Density of states near the Fermi level and net spin moment per atom across crystals of space group Pmmm

Below are density of states near the Fermi level and net spin moment per atom of 17 crystals of space group Pmmm. None of the values is measured. They were computed in FLEUR with PBEsol. Structure relaxation used a different method: PBE. Mean atomic mass is derived from the formula. It is not an output of the calculations.

```json
[
  {"crystal": "Hf2RuSiN4", "mean atomic mass (u)": 67.77, "DOS within 0.2 eV of the Fermi level (states/eV per atom)": 0.454, "net moment per atom (μB)": 0.051},
  {"crystal": "TiAlCoPt", "mean atomic mass (u)": 82.22, "DOS within 0.2 eV of the Fermi level (states/eV per atom)": 0.737, "net moment per atom (μB)": 0.219},
  {"crystal": "MnRu3", "mean atomic mass (u)": 89.54, "DOS within 0.2 eV of the Fermi level (states/eV per atom)": 1.121, "net moment per atom (μB)": 0.395},
  {"crystal": "MnCoNiRu", "mean atomic mass (u)": 68.41, "DOS within 0.2 eV of the Fermi level (states/eV per atom)": 1.540, "net moment per atom (μB)": 0.498},
  {"crystal": "Mn2Al4NiAg", "mean atomic mass (u)": 48.05, "DOS within 0.2 eV of the Fermi level (states/eV per atom)": 0.402, "net moment per atom (μB)": 0.499},
  {"crystal": "Ni2PdPt", "mean atomic mass (u)": 104.72, "DOS within 0.2 eV of the Fermi level (states/eV per atom)": 1.559, "net moment per atom (μB)": 0.541},
  {"crystal": "Mn2ZnAl4Ni", "mean atomic mass (u)": 42.73, "DOS within 0.2 eV of the Fermi level (states/eV per atom)": 0.429, "net moment per atom (μB)": 0.553},
  {"crystal": "AlCo2Ni", "mean atomic mass (u)": 50.89, "DOS within 0.2 eV of the Fermi level (states/eV per atom)": 1.296, "net moment per atom (μB)": 0.689},
  {"crystal": "CoNiPtRu", "mean atomic mass (u)": 103.44, "DOS within 0.2 eV of the Fermi level (states/eV per atom)": 1.603, "net moment per atom (μB)": 0.796},
  {"crystal": "Fe3Ni3Si2", "mean atomic mass (u)": 49.97, "DOS within 0.2 eV of the Fermi level (states/eV per atom)": 0.663, "net moment per atom (μB)": 0.806},
  {"crystal": "MnPd2Ru", "mean atomic mass (u)": 92.21, "DOS within 0.2 eV of the Fermi level (states/eV per atom)": 1.128, "net moment per atom (μB)": 0.890},
  {"crystal": "MnZnPd2", "mean atomic mass (u)": 83.29, "DOS within 0.2 eV of the Fermi level (states/eV per atom)": 0.312, "net moment per atom (μB)": 1.092},
  {"crystal": "Co2NiPd", "mean atomic mass (u)": 70.74, "DOS within 0.2 eV of the Fermi level (states/eV per atom)": 1.215, "net moment per atom (μB)": 1.185},
  {"crystal": "MnNi3", "mean atomic mass (u)": 57.75, "DOS within 0.2 eV of the Fermi level (states/eV per atom)": 1.319, "net moment per atom (μB)": 1.219},
  {"crystal": "MnCoNiPt", "mean atomic mass (u)": 91.91, "DOS within 0.2 eV of the Fermi level (states/eV per atom)": 1.297, "net moment per atom (μB)": 1.369},
  {"crystal": "MnFeCo5Pt", "mean atomic mass (u)": 75.07, "DOS within 0.2 eV of the Fermi level (states/eV per atom)": 1.248, "net moment per atom (μB)": 1.755},
  {"crystal": "Fe2CoAg", "mean atomic mass (u)": 69.62, "DOS within 0.2 eV of the Fermi level (states/eV per atom)": 0.764, "net moment per atom (μB)": 1.759}
]
```

No crystal here exceeds Fe2CoAg in net spin moment per atom, at 1.759 μB. None falls below Hf2RuSiN4, at 0.051 μB. The net spin moment per atom and the density of states near the Fermi level show no clear relation in this table.

CoNiPtRu and Fe3Ni3Si2 match closely in net spin moment per atom (0.796 μB, 0.806 μB). They part clearly in density of states near the Fermi level (1.603 states/eV per atom, 0.663 states/eV per atom). Of the crystals listed, 3 contain iron. On average, their net spin moment per atom is 1.440 μB. For the others it is 0.714 μB.